**Density and formation energy in a set of crystals of space group Pm that contain tin**

The table below gives the density and formation energy of 10 crystals of space group Pm that contain tin. I calculated all values with PBEsol in Quantum ESPRESSO 7.5.

| crystal | density (g/cm³) | formation energy (eV/atom) |
|---|---|---|
| Ag3Au3Sn2 | 12.776 | 0.052 |
| Zr2Ta3NbSn2 | 11.424 | -0.159 |
| NiAg4PdSn2 | 10.441 | -0.094 |
| CuAg5Sn2 | 10.044 | -0.019 |
| Ni2CuAg3Sn2 | 9.972 | -0.010 |
| NiCu2Sn | 9.530 | -0.077 |
| ZrTiSnPb3O9 | 8.354 | -2.141 |
| HgSnTeSe | 8.099 | -0.228 |
| Si2Ge3SnN8 | 4.871 | -0.417 |
| Li4Cd2GeSnS8 | 3.376 | -0.871 |

The table shows a general trend of higher densities in crystals with higher formation energies. Compared with Zr2Ta3NbSn2, Ni2CuAg3Sn2 has a higher formation energy, -0.010 eV/atom against -0.159 eV/atom. Its density, however, is lower: 9.972 g/cm³ for Ni2CuAg3Sn2 and 11.424 g/cm³ for Zr2Ta3NbSn2. Another case I found runs against the trend as well. For Si2Ge3SnN8 the formation energy is -0.417 eV/atom and for ZrTiSnPb3O9 it is -2.141 eV/atom, so Si2Ge3SnN8 has the higher formation energy. Even so, the density of Si2Ge3SnN8, 4.871 g/cm³, is lower than that of ZrTiSnPb3O9, 8.354 g/cm³. Among these crystals, the formation energy reaches its maximum of 0.052 eV/atom for Ag3Au3Sn2 and its minimum of -2.141 eV/atom for ZrTiSnPb3O9.

Such calculations cannot establish that all of these crystals can be made. Some of them have only been described on paper.